**Density of states near the Fermi level, change in volume per atom and distance to the site's neighbours of selected point defects in crystals that contain carbon**

Below, 12 point defects in crystals that contain carbon with their density of states near the Fermi level, change in volume per atom and distance to the site's neighbours, each value calculated at the PBEsol level in Quantum ESPRESSO.

\begin{tabular}{lrrrrr}
\hline
crystal & crystal structure & defect & DOS within 0.4 eV of the Fermi level (states/eV per atom) & change in volume (\%) & mean distance to neighbours (Å) \\
\hline
GaMo2C & P6\_3/mmc & 25\% N & 0.608 & -0.06 & 2.0804 \\
Ti7CN6 & R-3m & 16.7\% O & 0.411 & 0.60 & 2.1872 \\
MoSiC2 & P3m1 & Sb-doped, cell of 32 atoms & 0.371 & 2.68 & 2.0899 \\
TaNbSi2C4 & P3m1 & Ga-doped, cell of 32 atoms & 0.346 & 1.09 & 2.0479 \\
Hf2NbVC4 & Pmmm & 6.25\% N & 0.342 & -0.19 & 2.2582 \\
TiTa2C3 & P-3m1 & S-doped, cell of 24 atoms & 0.329 & 3.77 & 2.4195 \\
Nb2AsC & P6\_3/mmc & 25\% B & 0.319 & 0.89 & 2.2662 \\
YHfC4 & Pmmm & 16.7\% Ca & 0.215 & 0.33 & 2.7880 \\
HfC & I4/mmm & 12.5\% P, +1\% biaxial strain in the (001) plane & 0.168 & 2.38 & 2.4231 \\
LiC6 & P6/mmm & 2.78\% B & 0.158 & 1.51 & 1.4885 \\
Si7C & P-43m & P-doped, cell of 32 atoms & 0.133 & -0.48 & 2.0045 \\
Si2GeC & P-4m2 & P-doped, cell of 32 atoms & 0.129 & 3.98 & 2.3508 \\
\hline
\end{tabular}

Of all entries, GaMo2C with 25% N has the highest density of states near the Fermi level, at 0.608 states/eV per atom. P-doped Si2GeC has the lowest, at 0.129 states/eV per atom. There is no discernible trend of density of states near the Fermi level with change in volume per atom among these entries.